For 13 crystals that contain selenium, the table gives the effective hole mass, formation energy and elastic constant C11. These are calculated values, obtained with LDA in CP2K. Unlike the other columns, the mean atomic mass is taken from the formula rather than calculated.

| crystal | structure | mean atomic mass (u) | hole mass (mₑ) | formation energy (eV/atom) | C11 (GPa) |
|---|---|---|---|---|---|
| CdSe | zinc blende | 95.69 | 0.102 | -0.5302 | 68.8 |
| GaInSe2 | P-3m1 | 85.62 | 0.115 | -0.5039 | 83.2 |
| GaIn3Se3S | P3m1 | 85.39 | 0.116 | -0.5321 | 80.5 |
| In4Se3S | P3m1 | 91.03 | 0.118 | -0.5247 | 73.4 |
| In2SeS | R3m | 85.17 | 0.124 | -0.5590 | 78.0 |
| AlGaAg2Se4 | I-4 | 78.54 | 0.189 | -0.4987 | 87.2 |
| Zn4TeSe3 | P3m1 | 78.25 | 0.236 | -0.5923 | 106.8 |
| Ga2SeS | P-6m2 | 62.62 | 0.276 | -0.6570 | 112.5 |
| Al2TeSe | R3m | 65.13 | 0.317 | -0.5136 | 87.7 |
| Al4Se3S | P3m1 | 47.11 | 0.425 | -0.7767 | 103.2 |
| Bi2SeO2 | I4/mmm | 105.79 | 0.432 | -0.9777 | 170.1 |
| Al2SeS | R3m | 41.25 | 0.459 | -0.8450 | 109.0 |
| Al2SeS | P-6m2 | 41.25 | 0.465 | -0.8443 | 108.3 |

On the whole, a higher elastic constant C11 goes with a larger effective hole mass, but not in every case. The trend does not hold for GaInSe2 and In4Se3S. With 83.2 GPa against 73.4 GPa, GaInSe2 has the higher elastic constant C11, and still its effective hole mass, at 0.115 mₑ, is smaller than that of In4Se3S, at 0.118 mₑ.